### Density of states near the Fermi level and defect formation energy, computed for point defects in crystals that contain aluminium

Values of density of states near the Fermi level and defect formation energy for 7 point defects in crystals that contain aluminium are given below. They were computed with VASP 6.6.1 using r2SCAN.

```
crystal      crystal structure                                             defect  DOS within 0.4 eV of the Fermi level (states/eV per atom)  defect formation energy (eV)
Al4Ga2As3N3               P3m1  As-on-N antisite (next to 4 Al), cell of 36 atoms                                                      0.061                          0.90
NbAl6W                    Cmmm         Al vacancy (site 3 of 3), cell of 31 atoms                                                      0.134                          0.57
CaAl8Au4Si                P4mm         Au vacancy (site 1 of 4), cell of 27 atoms                                                      0.288                          3.06
AlMoB                     Cmcm                Mo-on-Al antisite, cell of 30 atoms                                                      0.340                          1.99
Al4Co2CuRu              I4/mmm                       Ru vacancy, cell of 31 atoms                                                      0.373                          1.59
Al2NiPt                 I4/mmm  Ni-on-Al antisite (site 2 of 2), cell of 32 atoms                                                      0.446                          1.37
AlRu                 CsCl type                   H interstitial, cell of 33 atoms                                                      0.651                          0.37
```

The highest defect formation energy in the table is that of the Au vacancy in CaAl8Au4Si (3.06 eV), the lowest that of the H interstitial in AlRu (0.37 eV). No clear dependence of density of states near the Fermi level on defect formation energy is apparent in these data.

Neutral defects only. Atoms added or removed are exchanged with the pure elements.